**Mean nearest-neighbour distance and density calculated for crystals that contain silver**

Using UPET, the mean nearest-neighbour distance and density of the 14 crystals that contain silver collected in this table were computed with PET-OMAD-S. As for the mean atomic mass, it is fixed by the formula and does not depend on the calculations. Whether each of these crystals can actually be made is not shown by such calculations. Some are known only on paper.

| crystal | structure | mean nearest-neighbour distance (Å) | mean atomic mass (u) | density (g/cm³) |
|---|---|---|---|---|
| InAg2 | R-3m | 2.883 | 110.2 | 9.80 |
| NbAg | Pmma | 2.733 | 100.4 | 9.79 |
| Al2CdAg5 | Pmm2 | 2.810 | 88.2 | 8.84 |
| LiAg3O2 | Ibam | 2.055 | 60.4 | 7.36 |
| In3Ag3TeSe5 | Cm | 2.746 | 99.2 | 7.34 |
| LiAg2Si | Heusler | 2.670 | 62.7 | 7.10 |
| AgRuO3 | Fd-3m | 2.027 | 51.4 | 6.89 |
| Ag5Cl4F | I4/mmm | 2.509 | 70.0 | 5.70 |
| ScAgO2 | R-3m | 2.067 | 46.2 | 5.67 |
| Ag2SiSe3 | Cmc2_1 | 2.374 | 80.1 | 5.56 |
| Al6CoCu2Ag | P3m1 | 2.423 | 45.6 | 5.10 |
| LiAgS | P4_2/mmc | 2.565 | 49.0 | 4.69 |
| AgSi4 | Fmmm | 2.410 | 44.0 | 4.21 |
| CaAg2SiS4 | I222 | 2.317 | 51.5 | 4.20 |

There is a general tendency for the mean atomic mass to be higher where the mean nearest-neighbour distance is larger. An exception is Al6CoCu2Ag: its mean nearest-neighbour distance (2.423 Å) is larger than that of LiAg3O2 (2.055 Å), yet its mean atomic mass, 45.6 u, is lower than that of LiAg3O2 (60.4 u).